Table of density and mean nearest-neighbour distance for crystals that contain cadmium

Calculations with MACE-MPA-0 in MACE 0.3.16 gave the density and mean nearest-neighbour distance shown here for 11 crystals that contain cadmium. Mean atomic mass: obtained from the formula, not computed.

| crystal | structure | density (g/cm³) | mean atomic mass (u) | mean nearest-neighbour distance (Å) |
|---|---|---|---|---|
| EuCd2As2 | P-3m1 | 6.9 | 105.32 | 2.83 |
| BaCdPF | P4/nmm | 5.3 | 74.93 | 2.71 |
| MgCd3Cu8 | P-4m2 | 8.1 | 72.49 | 2.63 |
| MgZnCd2Se2S2 | P3m1 | 4.3 | 67.07 | 2.49 |
| Zn3Cd5S8 | Cm | 4.4 | 63.42 | 2.44 |
| Zn2CdHgS4 | P-42m | 5.1 | 71.50 | 2.43 |
| Zn4CdS5 | R3m | 4.2 | 53.42 | 2.37 |
| Mg2ZnCdS2O2 | Pm | 3.8 | 40.31 | 2.13 |
| In2CdSiO6 | P4/mmm | 6.3 | 46.61 | 2.02 |
| Zn5CdO6 | Cm | 5.7 | 44.61 | 2.02 |
| Sc2AlGaCd2O8 | Pm | 5.1 | 38.53 | 2.01 |

The largest mean nearest-neighbour distance in the table belongs to EuCd2As2 (2.83 Å), the smallest mean nearest-neighbour distance to Sc2AlGaCd2O8 (2.01 Å). A larger mean nearest-neighbour distance mostly goes with a higher mean atomic mass in this set. Against the trend, Mg2ZnCdS2O2, although its mean nearest-neighbour distance (2.13 Å) is larger than that of In2CdSiO6 (2.02 Å), has a mean atomic mass of 40.31 u, which is lower than the 46.61 u of In2CdSiO6.